Crystals of space group Pm-3m: elastic constant C12, electron–phonon coupling constant and lattice parameter a

Each row of the table is one of 8 crystals of space group Pm-3m. The columns hold elastic constant C12, electron–phonon coupling constant and lattice parameter a. These were obtained from calculations with PBEsol in the unnamed plane-wave code.

| crystal | C12 (GPa) | electron–phonon coupling λ | a (Å) |
|---|---|---|---|
| Y3AlO | 52.5 | 0.35 | 4.67 |
| Ti3TaC4 | 127.0 | 0.37 | 4.34 |
| Mg3InC | 37.6 | 0.32 | 4.46 |
| MgSc3O | 55.0 | 0.18 | 4.44 |
| Y3GaO | 50.8 | 0.36 | 4.64 |
| Hf3TaC4 | 109.7 | 0.38 | 4.56 |
| Y3InO | 54.2 | 0.32 | 4.72 |
| La3GaO | 40.1 | 0.38 | 4.94 |

No clear tendency links the lattice parameter a to the electron–phonon coupling constant in these data. Going down the group in the series Y3AlO 0.35, Y3GaO 0.36, Y3InO 0.32, the electron–phonon coupling constant goes up at some steps and down at others. The lattice parameter a is almost equal for Mg3InC (4.46 Å) and MgSc3O (4.44 Å). The electron–phonon coupling constant, however, is 0.32 for the first and 0.18 for the second.